### Calculated density of states near the Fermi level, maximum atomic spin moment and work function for films with (100) faces

Below are calculated values of the density of states near the Fermi level, maximum atomic spin moment and work function for 13 films with (100) faces, obtained with r2SCAN in VASP. Each structure was first relaxed with PBEsol, and these calculations started from the result.

| crystal | crystal structure | film | DOS within 0.2 eV of the Fermi level (states/eV per atom) | max. spin moment of an atom (μB) | work function (eV) |
|---|---|---|---|---|---|
| CoCu4(100) | – | 7 Å, Cu at the surface | 0.5 | 1.9 | 4.698 |
| CaCo2P2(100) | I4/mmm | 7.6 Å | 0.5 | 0.0 | 4.143 |
| NiCu2(100) | Immm | 3.7 Å | 0.5 | 0.7 | 4.442 |
| MgMnGe(100) | P4/nmm | 3.8 Å | 0.6 | 3.5 | 3.973 |
| CaMnSn(100) | P4/nmm | 6.7 Å | 0.7 | 3.8 | 3.419 |
| Co3Pd(100) | Imm2 | 7.7 Å | 0.7 | 2.1 | 4.355 |
| FeCoNi(100) | I4mm | 6.1 Å | 0.8 | 3.1 | 4.288 |
| FeNi(100) | Pmmn | 3.8 Å | 0.8 | 3.1 | 3.910 |
| MnFeCo(100) | I4mm | 4.2 Å | 0.8 | 3.9 | 3.677 |
| FeCo8(100) | I4/mmm | 11.1 Å | 0.9 | 2.8 | 4.492 |
| Fe2Ni5(100) | C2/m | 5.0 Å | 1.0 | 3.0 | 4.614 |
| Co5Ru(100) | C2/m | 6.1 Å | 1.0 | 2.0 | 5.102 |
| CoNi6(100) | C2/m | 14.9 Å | 1.1 | 1.9 | 4.632 |

The maximum atomic spin moment is largest for MnFeCo(100) (3.9 μB) and smallest for CaCo2P2(100) (0.0 μB). The work function tends to run against the maximum atomic spin moment, being smaller for most crystals whose maximum atomic spin moment is larger. Fe2Ni5(100) and CaCo2P2(100) run against this tendency. Although the maximum atomic spin moment of Fe2Ni5(100) is larger, 3.0 μB as against 0.0 μB, its work function (4.614 eV) is larger than that of CaCo2P2(100) (4.143 eV). The 3 crystals that contain manganese have a mean maximum atomic spin moment of 3.7 μB, compared with 2.1 μB for the others.